**Table of lattice parameter a and density: crystals of space group P-6m2 that contain sulfur**

This page collects calculated values of lattice parameter a and density for 10 crystals of space group P-6m2 that contain sulfur. All calculations were carried out in VASP 6.6.1 with rev-vdW-DF2.

| crystal | a (Å) | density (g/cm³) |
|---|---|---|
| TaCrS4 | 3.1920 | 5.646 |
| ZrReSe2S2 | 3.4507 | 6.498 |
| VWMo2S8 | 3.1668 | 5.347 |
| WMo2SnS8 | 3.2750 | 5.487 |
| TiReSe2S2 | 3.3527 | 6.369 |
| TiMoS4 | 3.2388 | 4.108 |
| NbReTe2S2 | 3.4077 | 7.529 |
| NbMoSe2S2 | 3.3140 | 5.745 |
| VMoSe2S2 | 3.2388 | 5.468 |
| HfReSe2S2 | 3.4422 | 7.684 |

The largest lattice parameter a in the table belongs to ZrReSe2S2 (3.4507 Å), and the smallest to VWMo2S8 (3.1668 Å). Taken as a whole, the entries with a larger lattice parameter a also show a higher density in most cases. One departure concerns TiMoS4 and TaCrS4. The lattice parameter a is 3.2388 Å for TiMoS4 and 3.1920 Å for TaCrS4, while the density is 4.108 g/cm³ and 5.646 g/cm³ respectively, so the density of TiMoS4 is lower despite the larger lattice parameter a. Splitting the table by whether the crystals contain rhenium gives mean lattice parameters a of 3.4133 Å for those 4 and 3.2376 Å for the rest. No consistent direction of the lattice parameter a is seen down the group: TiReSe2S2 3.3527 Å, ZrReSe2S2 3.4507 Å, HfReSe2S2 3.4422 Å.